Results for crystals that contain niobium, Debye temperature and electron–phonon coupling constant

Below you'll find Debye temperature and electron–phonon coupling constant of 15 crystals that contain niobium, as calculated with PBEsol in the unnamed plane-wave code.

| crystal | elastic Debye temperature (K) | electron–phonon coupling λ |
|---|---|---|
| Ti2NbCN2 (I4/mmm) | 870.57 | 0.581 |
| Nb4MoCN4 (P3m1) | 758.04 | 0.210 |
| NbMoN2 (Pnnm) | 724.01 | 0.936 |
| TaNb4CN4 (P3m1) | 695.86 | 0.202 |
| Nb3CN2 (Amm2) | 673.28 | 0.306 |
| TiNb2AlC2 (P6_3/mmc) | 658.70 | 0.254 |
| NbC (NiAs type) | 639.30 | 0.946 |
| TiNbSi4 (Amm2) | 619.33 | 0.447 |
| Ti3Nb3Si4 (Amm2) | 590.30 | 0.279 |
| Nb3CN (R3m) | 546.33 | 0.950 |
| NbRh3 (Cu3Au type) | 511.69 | 0.241 |
| NbWC (P4/nmm) | 504.43 | 0.894 |
| NbAlPC (P3m1) | 448.48 | 0.391 |
| NbMo2 (P4/mmm) | 421.53 | 0.271 |
| Nb2W3 (R-3m) | 345.85 | 0.221 |

In this table, electron–phonon coupling constant and Debye temperature don't appear to be related in any clear way.